With r2SCAN+D3(BJ) in VASP, we calculate the density of states near the Fermi level and change in volume per atom of 10 point defects in crystals that contain tantalum and list them below.

\begin{tabular}{lrrrr}
\hline
crystal & crystal structure & defect & DOS within 0.4 eV of the Fermi level (states/eV per atom) & change in volume (\%) \\
\hline
TaMoSeS3 & P3m1 & Sc-doped, cell of 24 atoms & 0.21 & 1.817 \\
TaWSe2S2 & P3m1 & 25\% P & 0.23 & -3.317 \\
TaMoSe2S2 & P-6m2 & Fe-doped, cell of 24 atoms & 0.24 & -2.463 \\
TaMoSe4 & P-3m1 & Cl-doped, cell of 36 atoms & 0.30 & -0.585 \\
TaS2 & CdI2 type & 25\% Bi & 0.33 & 10.825 \\
TaWS4 & P-6m2 & Cr-doped, cell of 24 atoms & 0.34 & -0.951 \\
TaNbW2Se8 & Pmm2 & As-doped, cell of 24 atoms & 0.34 & -0.124 \\
TaMoSe3S & P3m1 & P-doped, cell of 24 atoms & 0.34 & 0.269 \\
TaWTe2Se2 & P3m1 & As-doped, cell of 24 atoms & 0.39 & -1.229 \\
HfTaTe4 & P-3m1 & Zr-doped, cell of 24 atoms & 0.42 & -0.085 \\
\hline
\end{tabular}

Of all entries, Zr-doped HfTaTe4 shows the highest density of states near the Fermi level (0.42 states/eV per atom), while Sc-doped TaMoSeS3 shows the lowest density of states near the Fermi level (0.21 states/eV per atom). Across the table, the change in volume per atom and the density of states near the Fermi level vary without a clear pattern between them.